The table gives calculated values of the band gap and effective electron mass for 8 crystals that contain sulfur. The calculations were done in SIESTA with PBE. Before these calculations, the crystal structures were relaxed with PBEsol, which is another method. The mean atomic mass in the table is not a result of the calculations. It follows directly from the formula of each crystal.

| crystal | band gap (eV) | mean atomic mass (u) | electron mass (mₑ) |
|---|---|---|---|
| Li2S3 (Cmc2_1) | 1.467 | 22.01 | 0.6 |
| Na6LiAgS4 (C2/m) | 2.525 | 31.75 | 0.4 |
| LiScSeS (P-6m2) | 0.785 | 40.73 | 1.0 |
| Mg2Zn3SeS4 (R3m) | 2.063 | 45.20 | 0.2 |
| KSc2AgS4 (P2/m) | 1.322 | 45.64 | 0.7 |
| MgIn2S4 (spinel) | 1.840 | 54.60 | 0.4 |
| Ag6MoGeS8 (Pm) | 0.531 | 67.02 | 0.9 |
| Pt2TeSeS2 (P2_1) | 0.987 | 110.14 | 0.6 |

- Of the crystals in the table, LiScSeS has the largest effective electron mass, at 1.0 mₑ, and Mg2Zn3SeS4 has the smallest effective electron mass, at 0.2 mₑ.
- The effective electron mass and the band gap tend to move in opposite directions, so a larger effective electron mass usually comes with a smaller band gap.
- An exception is Na6LiAgS4: its effective electron mass is larger than that of Mg2Zn3SeS4 (0.4 mₑ against 0.2 mₑ), yet its band gap is larger (2.525 eV against 2.063 eV).